## Reading a table of crystals of three elements: effective hole mass and volume per atom

We begin with a table of 6 crystals of three elements, giving the effective hole mass and volume per atom of each as calculated with r2SCAN in the program VASP.

```json
[
  {"crystal": "Cd4Te3Se", "structure": "Pmm2", "hole mass (mₑ)": 0.2, "volume per atom (Å³)": 33.58},
  {"crystal": "SrMgTe2", "structure": "P4/mmm", "hole mass (mₑ)": 0.3, "volume per atom (Å³)": 32.76},
  {"crystal": "Mg3ZnS4", "structure": "P3m1", "hole mass (mₑ)": 0.7, "volume per atom (Å³)": 21.83},
  {"crystal": "TlCuO", "structure": "P4_322", "hole mass (mₑ)": 1.8, "volume per atom (Å³)": 20.61},
  {"crystal": "SrHfO3", "structure": "P4/mbm", "hole mass (mₑ)": 1.2, "volume per atom (Å³)": 13.62},
  {"crystal": "BaGe2O5", "structure": "P-1", "hole mass (mₑ)": 2.6, "volume per atom (Å³)": 12.44}
]
```

The largest effective hole mass in the table belongs to BaGe2O5, at 2.6 mₑ, and the smallest to Cd4Te3Se, at 0.2 mₑ. Crystals with a larger volume per atom tend, on the whole, to have a smaller effective hole mass. Compare TlCuO with SrHfO3: TlCuO has the larger volume per atom, 20.61 Å³ as against 13.62 Å³, and yet its effective hole mass (1.8 mₑ) is larger than that of SrHfO3 (1.2 mₑ).